### Calculated maximum atomic spin moment and band gap on the k-point mesh for crystals that contain manganese

Here are calculated values for 13 crystals that contain manganese, covering maximum atomic spin moment and band gap on the k-point mesh, obtained with r2SCAN using VASP. The geometries used here come from an earlier relaxation with PBE+U. A gap below 0.1 eV counts as zero.

| crystal | structure | max. spin moment of an atom (μB) | gap on the k-point mesh (eV) |
|---|---|---|---|
| Y2MnO4 | Cmce | 4.43 | 1.3 |
| Ba2MnCuF9 | P2_1 | 3.74 | 0.9 |
| K2MnCuF6 | P4mm | 4.50 | 0.0 |
| LiYMn3O8 | P3m1 | 2.91 | 1.8 |
| K3MnB2O6 | Pnnm | 3.68 | 1.8 |
| Mn7Cd4CoO16 | P-4m2 | 4.22 | 0.0 |
| Ba2ZrMnO6 | Fm-3m | 2.85 | 2.2 |
| MgMn3Zn4O8 | Cm | 4.44 | 0.0 |
| K3Mn2FeO6 | P-1 | 4.00 | 1.7 |
| RbMnF5 | Pmc2_1 | 2.80 | 2.5 |
| Ca6Mn3FeO12 | R32 | 4.40 | 0.8 |
| VMnHgO4 | Cmcm | 4.51 | 0.2 |
| Mn3NiGeO7 | P6_3 | 4.15 | 0.0 |

The maximum atomic spin moment is largest for VMnHgO4, at 4.51 μB, and smallest for RbMnF5, at 2.80 μB. As a rough rule in this table, the band gap on the k-point mesh is smaller for crystals whose maximum atomic spin moment is larger, although not every pair follows it. This does not hold for Y2MnO4 and Mn3NiGeO7: the maximum atomic spin moment of Y2MnO4 is larger (4.43 μB compared with 4.15 μB), but its band gap on the k-point mesh is larger, 1.3 eV against 0.0 eV. These results do not show whether each crystal can be made in practice, and some of them exist only on paper.